Calculated energy above the bulk and work function of sheets that contain tantalum

For each of 8 sheets that contain tantalum, the table gives the energy above the bulk and work function as calculated with rev-vdW-DF2 in Quantum ESPRESSO 7.5.

| crystal | form | energy above the bulk (J/m²) | work function (eV) |
|---|---|---|---|
| TaSnSe4 | 2 layers | 0.313 | 5.607 |
| Ta2PdS6 | single layer | 0.367 | 5.689 |
| TaMoO4 | 2 layers | 0.341 | 7.505 |
| Ta2Te | single layer | 0.506 | 4.076 |
| TaS2 | 3 layers | 0.436 | 5.292 |
| TaSnS4 | single layer | 0.328 | 5.755 |
| HfTaTe4 | single layer | 0.393 | 4.663 |
| Ta2PdSe6 | single layer | 0.346 | 5.274 |

The energies above the bulk and work functions broadly run in opposite directions: crystals with a higher energy above the bulk mostly show a smaller work function. TaMoO4 is an exception: its energy above the bulk is higher than that of TaSnSe4 (0.341 J/m² against 0.313 J/m²), yet its work function is larger (7.505 eV against 5.607 eV). Compare TaMoO4 and Ta2PdSe6: the energy above the bulk differs little (0.341 J/m² against 0.346 J/m²), while the work function differs markedly (7.505 eV against 5.274 eV). At 0.506 J/m², the energy above the bulk of Ta2Te is the highest in the table. The energy above the bulk of TaSnSe4, at 0.313 J/m², is the lowest.